## A table of density and volume per atom for crystals of three elements

MACE calculations at the MACE-MPA-0 level supplied the density and volume per atom of the 20 crystals of three elements collected here. The mean atomic mass column is read off the formula, not computed in the runs.

<table>
<tr><th>crystal</th><th>structure</th><th>mean atomic mass (u)</th><th>density (g/cm³)</th><th>volume per atom (Å³)</th></tr>
<tr><td>MoSiGe</td><td>Fdd2</td><td>66</td><td>7.58</td><td>14.37</td></tr>
<tr><td>AgAuSn8</td><td>C222</td><td>125</td><td>7.91</td><td>26.32</td></tr>
<tr><td>GePb2C</td><td>Pmn2_1</td><td>125</td><td>8.47</td><td>24.45</td></tr>
<tr><td>YGa3N4</td><td>Cmmm</td><td>44</td><td>6.62</td><td>11.09</td></tr>
<tr><td>LiTeH</td><td>Pmc2_1</td><td>45</td><td>3.25</td><td>23.10</td></tr>
<tr><td>FeCoSi4</td><td>Fd-3m</td><td>38</td><td>4.83</td><td>13.01</td></tr>
<tr><td>Ga4SiO8</td><td>C2/m</td><td>33</td><td>5.12</td><td>10.86</td></tr>
<tr><td>CdHg2S3</td><td>P3m1</td><td>102</td><td>6.28</td><td>26.86</td></tr>
<tr><td>KIr4O8</td><td>I4/m</td><td>72</td><td>9.46</td><td>12.64</td></tr>
<tr><td>KLaS2</td><td>R-3m</td><td>61</td><td>3.40</td><td>29.54</td></tr>
<tr><td>Be3CuO4</td><td>Amm2</td><td>19</td><td>3.80</td><td>8.44</td></tr>
<tr><td>Si2Ge3Pb</td><td>Imm2</td><td>80</td><td>5.44</td><td>24.50</td></tr>
<tr><td>In2HgS4</td><td>spinel</td><td>80</td><td>5.53</td><td>23.96</td></tr>
<tr><td>Cr3SiP</td><td>P-42_1m</td><td>43</td><td>5.37</td><td>13.29</td></tr>
<tr><td>CdSn3S4</td><td>R-3m</td><td>75</td><td>5.16</td><td>23.99</td></tr>
<tr><td>Co3Ni2Ru</td><td>Pmmm</td><td>66</td><td>9.45</td><td>11.58</td></tr>
<tr><td>BaHfGe</td><td>P4/nmm</td><td>129</td><td>6.16</td><td>34.88</td></tr>
<tr><td>ZnHgS2</td><td>Pmc2_1</td><td>83</td><td>5.87</td><td>23.33</td></tr>
<tr><td>Y2Hf2O7</td><td>Fd-3m</td><td>59</td><td>7.38</td><td>13.23</td></tr>
<tr><td>Cr3PtN</td><td>Pm-3m</td><td>73</td><td>10.81</td><td>11.22</td></tr>
</table>

Sorting the table by mean atomic mass reveals a broad trend: crystals with a higher mean atomic mass mostly have a larger volume per atom too. ZnHgS2 and KLaS2 do not fit the pattern. The mean atomic mass of ZnHgS2, 83 u, is higher than that of KLaS2, 61 u, but its volume per atom is smaller: 23.33 Å³ versus 29.54 Å³. A mean volume per atom of 11.29 Å³ for the 4 crystals that contain oxygen stands against 20.97 Å³ for all the others. No other crystal in the table reaches the volume per atom of BaHfGe, 34.88 Å³, and none falls below that of Be3CuO4, 8.44 Å³.